Calculated values (PBE, the unnamed code) of the densities are tabulated for 13 crystals of two elements. The column of mean atomic mass was obtained from the formula alone.

| crystal | density (g/cm³) | mean atomic mass (u) |
|---|---|---|
| KBr (R3m) | 1.9 | 59.5 |
| CaO (wurtzite) | 2.8 | 28.0 |
| Cs4N3 (Pm-3m) | 3.9 | 82.0 |
| ZnS (P3m1) | 4.0 | 48.7 |
| Sn4As (Pm-3m) | 5.9 | 110.0 |
| ZrB2 (P6/mmm) | 6.1 | 37.6 |
| Zn8H (Fm-3m) | 6.9 | 58.2 |
| Y2Hf (I4/mmm) | 6.9 | 118.8 |
| Hg3H2 (P-1) | 7.7 | 120.8 |
| Cu4Sn (P6_3/mmc) | 8.2 | 74.6 |
| Hf5Te (P4/mmm) | 10.8 | 170.0 |
| TaBi (rock salt) | 13.0 | 195.0 |
| PtGe (Fd-3m) | 13.3 | 133.9 |

Crystals with a higher mean atomic mass mostly have a higher density as well. An exception is KBr: its mean atomic mass is higher than that of ZrB2 (59.5 u against 37.6 u), yet its density is lower (1.9 g/cm³ against 6.1 g/cm³). Although the atoms of KBr are heavier on average than those of ZrB2, its density is lower. The volume per atom is 51.49 Å³ for KBr and 10.28 Å³ for ZrB2, and since density is mean atomic mass over volume per atom, the larger volume explains the result. PtGe has the highest density (13.3 g/cm³) and KBr the lowest density (1.9 g/cm³).